# Films with (110) faces that contain ruthenium compared by mean nearest-neighbour distance and surface energy

The table lists the mean nearest-neighbour distance and surface energy of 10 films with (110) faces that contain ruthenium, calculated with PET-MAD-S 1.6 in UPET 0.3.1.

```
crystal        crystal structure    film  mean nearest-neighbour distance (Å)  surface energy (J/m²)
LiIn2Ru(110)             Heusler   6.8 Å                                2.758                  1.029
HfRu(110)              CsCl type   6.8 Å                                2.743                  2.677
ScRu(110)              CsCl type   9.1 Å                                2.700                  2.140
TaNbRu2(110)              P4/mmm   8.5 Å                                2.643                  2.632
TaAlRu2(110)              P4/mmm   6.6 Å                                2.604                  2.783
ScTaRu2(110)             Heusler   4.4 Å                                2.563                  2.283
AlRu(110)              CsCl type  10.5 Å                                2.562                  2.448
Ru(110)                      fcc   8.0 Å                                2.556                  2.964
Al3Ru2(110)               I4/mmm   6.5 Å                                2.521                  2.260
TiGaNiRu(110)               P4mm   8.7 Å                                2.489                  1.814
```

The extremes of surface energy are Ru(110) with 2.964 J/m² and LiIn2Ru(110) with 1.029 J/m². No clear link between the surface energy and the mean nearest-neighbour distance can be seen here.